**Density, transverse speed of sound and elastic constant C12 of crystals of the Cu3Au type**

Calculated with SevenNet-l3i5 in SevenNet 0.13.0, the density, transverse speed of sound and elastic constant C12 of 12 crystals of the Cu3Au type are summarized in the following table.

| crystal | density (g/cm³) | transverse speed of sound (km/s) | C12 (GPa) |
|---|---|---|---|
| ScAl3 | 3.0 | 3.4 | 54 |
| VZn3 | 7.3 | 2.5 | 117 |
| Cu3Pd | 9.6 | 2.3 | 134 |
| Ni3Pd | 9.7 | 2.5 | 159 |
| FeNi3 | 8.7 | 3.1 | 162 |
| MnPt3 | 17.5 | 2.2 | 180 |
| GaPt3 | 17.7 | 1.9 | 182 |
| ZrPt3 | 16.8 | 2.0 | 183 |
| CoNi3 | 9.0 | 3.4 | 199 |
| TaCo3 | 12.3 | 2.5 | 205 |
| FeIr3 | 19.0 | 2.7 | 226 |
| PtW3 | 19.4 | 1.8 | 284 |

The 4 crystals that contain platinum have a mean transverse speed of sound of 2.0 km/s, compared with 2.8 km/s for the rest. Across the table, density and transverse speed of sound broadly move in opposite directions. Exceptions do occur. FeIr3 has a higher density than Cu3Pd (19.0 g/cm³ against 9.6 g/cm³), yet its transverse speed of sound is higher (2.7 km/s against 2.3 km/s).